### Crystals that contain ruthenium and their formation energy, density and volume per atom

The table below covers 10 crystals that contain ruthenium. The formation energy, density and volume per atom in it were calculated with PBEsol, using VASP.

```
crystal      structure  formation energy (eV/atom)  density (g/cm³)  volume per atom (Å³)
RuB2              Fddd                     −0.1738            7.750                 8.763
KScRu2O6        P4/mmm                     −1.5818            5.600                11.333
TiRuMo2C2         Imm2                     −0.2204            8.487                11.897
Al2CoRu         I4/mmm                     −0.6393            7.228                12.290
Ru6GeAs           R-3m                      0.1875           11.314                13.832
Nb2Ru3MoSi3       Amm2                     −0.5981            8.661                14.257
TiNbAl2Ru4        Pmm2                     −0.3906            8.660                14.357
Ta3GaRu2        P4/mmm                     −0.2253           14.212                15.865
FeRuTe4           P2/m                     −0.2975            8.601                21.471
Pd2RuBi3          R-3c                     −0.0870           12.120                21.484
```

Among these crystals, Pd2RuBi3 has the largest volume per atom, 21.484 Å³, while RuB2 has the smallest, 8.763 Å³. Now compare volume per atom with density: crystals with a larger volume per atom mostly have a higher density too.

If you compare FeRuTe4 with Ru6GeAs, it goes against the trend. FeRuTe4 has the larger volume per atom (21.471 Å³ against 13.832 Å³), and still its density (8.601 g/cm³) is lower than that of Ru6GeAs (11.314 g/cm³). Density is the mean atomic mass divided by the volume per atom. With the mass in u and the volume in Å³, multiplying by 1.6605 gives g/cm³. For FeRuTe4 and Pd2RuBi3 the volume per atom hardly differs (21.471 Å³ and 21.484 Å³), while the density clearly does (8.601 g/cm³ and 12.120 g/cm³).

So a word of caution: whether every crystal here can be made is not something these calculations show, and a few are known only on paper.